The table below lists the volume per atom, minimum direct gap and formation energy of 9 crystals that contain titanium, as calculated with PBE in the unnamed plane-wave code. PBE usually gives volumes slightly larger than measured, and hence densities slightly too low.

```
crystal,volume per atom (Å³),minimum direct gap (eV),formation energy (eV/atom)
HfTi3S8 (I-42m),19.2,0.44,-1.08
Zr3TiS8 (Amm2),20.2,0.54,-1.24
HfTiInCuO6 (R3),12.1,1.11,-2.27
KScTi2O6 (Fm-3m),11.6,1.15,-2.65
Zr2TiSnO8 (I-42m),11.4,2.16,-2.78
ZrHfTi2O8 (C222),13.1,2.22,-3.22
BaSrHfTiO6 (F-43m),13.5,2.48,-3.20
KTi2BiO6 (C2/m),16.7,2.66,-2.41
Hf3TiO8 (Pmm2),11.2,2.80,-3.26
```

Crystals with a larger minimum direct gap tend, on the whole, to have a lower formation energy. KTi2BiO6 departs from this trend. Its minimum direct gap is larger than that of Zr2TiSnO8 (2.66 eV against 2.16 eV), yet its formation energy is higher (−2.41 eV/atom against −2.78 eV/atom). The minimum direct gap is largest for Hf3TiO8, at 2.80 eV, and smallest for HfTi3S8, at 0.44 eV.